What follows is a table of 14 films that contain magnesium with their ionisation energy and band gap. None of the values is measured. All were calculated at the PBE0@PBE level using GPAW 26.7.0. For the structures themselves we relied on a previous relaxation with r2SCAN.

```json
[
  {"crystal": "BaMgC2O6(11-20)", "crystal structure": "R-3m", "film": "7.5 Å", "ionisation energy (eV)": 8.2, "band gap (eV)": 6.5},
  {"crystal": "MgBeSe2(11-20)", "crystal structure": "P3m1", "film": "11.6 Å", "ionisation energy (eV)": 6.8, "band gap (eV)": 4.6},
  {"crystal": "Mg3Se2S(11-20)", "crystal structure": "P3m1", "film": "8.3 Å", "ionisation energy (eV)": 7.3, "band gap (eV)": 4.6},
  {"crystal": "MgO(110)", "crystal structure": "rock salt", "film": "14.9 Å", "ionisation energy (eV)": 6.4, "band gap (eV)": 4.5},
  {"crystal": "MgSb2O6(100)", "crystal structure": "P4_2/mnm", "film": "7.1 Å", "ionisation energy (eV)": 9.9, "band gap (eV)": 4.3},
  {"crystal": "MgZnSe2(11-20)", "crystal structure": "P3m1", "film": "6.2 Å", "ionisation energy (eV)": 7.0, "band gap (eV)": 4.2},
  {"crystal": "MgTe(11-20)", "crystal structure": "wurtzite", "film": "6.8 Å", "ionisation energy (eV)": 6.7, "band gap (eV)": 4.2},
  {"crystal": "Mg4PBr5(10-10)", "crystal structure": "P-62m", "film": "13.6 Å", "ionisation energy (eV)": 6.6, "band gap (eV)": 3.9},
  {"crystal": "MgCdSeS(11-20)", "crystal structure": "P3m1", "film": "6.2 Å", "ionisation energy (eV)": 7.0, "band gap (eV)": 3.9},
  {"crystal": "Mg3Zn2CdTe6(10-10)", "crystal structure": "P31m", "film": "20.1 Å", "ionisation energy (eV)": 6.3, "band gap (eV)": 3.1},
  {"crystal": "MgGeO2(001)", "crystal structure": "Pnma", "film": "15.1 Å", "ionisation energy (eV)": 6.1, "band gap (eV)": 3.0},
  {"crystal": "Mg5Te3Se2(100)", "crystal structure": "C2/m", "film": "4.6 Å", "ionisation energy (eV)": 6.3, "band gap (eV)": 3.0},
  {"crystal": "Mg3P2(111)", "crystal structure": "Pn-3m", "film": "10.4 Å", "ionisation energy (eV)": 5.0, "band gap (eV)": 2.7},
  {"crystal": "Mg3SnPb2Se6(010)", "crystal structure": "C2/m", "film": "18.5 Å", "ionisation energy (eV)": 4.6, "band gap (eV)": 1.5}
]
```

The band gap and the ionisation energy tend to move together. A larger band gap usually comes with a higher ionisation energy, but not in every case. One exception is MgO(110) compared with MgCdSeS(11-20). Although the band gap of MgO(110) is larger, at 4.5 eV against 3.9 eV, its ionisation energy of 6.4 eV is lower than the 7.0 eV of MgCdSeS(11-20). The ionisation energy spans from 4.6 eV for Mg3SnPb2Se6(010) up to 9.9 eV for MgSb2O6(100).